Poisson's ratio, Young's modulus and longitudinal speed of sound for a set of crystals that contain rhodium

Calculations with LDA in GPAW were carried out for 12 crystals that contain rhodium, and the resulting Poisson's ratio, Young's modulus and longitudinal speed of sound are tabulated below.

| crystal | structure | Poisson's ratio | Young's modulus (GPa) | longitudinal speed of sound (km/s) |
|---|---|---|---|---|
| HfRhAs | half-Heusler | 0.343 | 167.2 | 4.8 |
| Mg4AuRh3 | Im-3m | 0.300 | 158.4 | 5.0 |
| LiMgRhSn | F-43m | 0.299 | 127.5 | 5.0 |
| ScRhSe | half-Heusler | 0.362 | 112.3 | 5.2 |
| Al3Rh | P-6m2 | 0.371 | 87.9 | 5.5 |
| FeRh | CsCl type | 0.340 | 208.7 | 5.6 |
| ScRhS | half-Heusler | 0.382 | 102.9 | 5.7 |
| Al2CuRh | P4/mmm | 0.314 | 196.5 | 6.2 |
| TiTaRh6 | Fm-3m | 0.261 | 418.9 | 6.3 |
| AlRh | CsCl type | 0.305 | 258.9 | 6.5 |
| NbCo2Rh | P4/mmm | 0.269 | 395.8 | 6.8 |
| VRh3 | Cu3Au type | 0.248 | 457.8 | 6.9 |

On the whole, a higher Young's modulus is accompanied by a lower Poisson's ratio, though some exceptions occur. An exception to this is found in FeRh and LiMgRhSn. The Young's modulus of FeRh is higher (208.7 GPa against 127.5 GPa), yet its Poisson's ratio is higher, at 0.340 compared with 0.299. A second departure from the trend is seen for Al2CuRh and Mg4AuRh3. Here the higher Young's modulus is held by Al2CuRh, at 196.5 GPa as opposed to 158.4 GPa, whereas its Poisson's ratio of 0.314 is higher than the value of 0.300 calculated for Mg4AuRh3.